# Electron affinity, ionisation energy and minimum direct gap for single layers

This page collects calculated electron affinity, ionisation energy and minimum direct gap for 12 single layers. The calculations used HSEsol as implemented in VASP 6.6.1. Structure relaxation was done earlier, with r2SCAN.

```
crystal  electron affinity (eV)  ionisation energy (eV)  minimum direct gap (eV)
SnTe2                       5.4                    5.61                      0.7
HfSnSe4                     6.2                    6.45                      1.0
SnSe2                       5.2                    6.64                      1.8
HfSe2                       4.8                    6.18                      2.2
WS2                         3.9                    6.18                      2.3
ZrS2                        5.1                    7.08                      2.6
SnS2                        5.0                    7.43                      2.7
HfS2                        4.9                    7.04                      2.9
SnO2                        5.2                    9.65                      5.1
ScCl3                       3.7                    9.15                      5.4
HfO2                        2.6                    9.10                      6.7
AlClO                       1.4                    8.90                      7.6
```

Crystals with a larger minimum direct gap mostly have a higher ionisation energy as well. Compare AlClO and SnO2: the minimum direct gap of AlClO is larger (7.6 eV against 5.1 eV), while its ionisation energy of 8.90 eV is lower than the 9.65 eV of SnO2. WS2 and SnSe2 form a further exception. WS2's minimum direct gap is larger, at 2.3 eV against 1.8 eV, and still its ionisation energy is lower: 6.18 eV against 6.64 eV for SnSe2. The largest minimum direct gap in the table belongs to AlClO (7.6 eV), the smallest to SnTe2 (0.7 eV).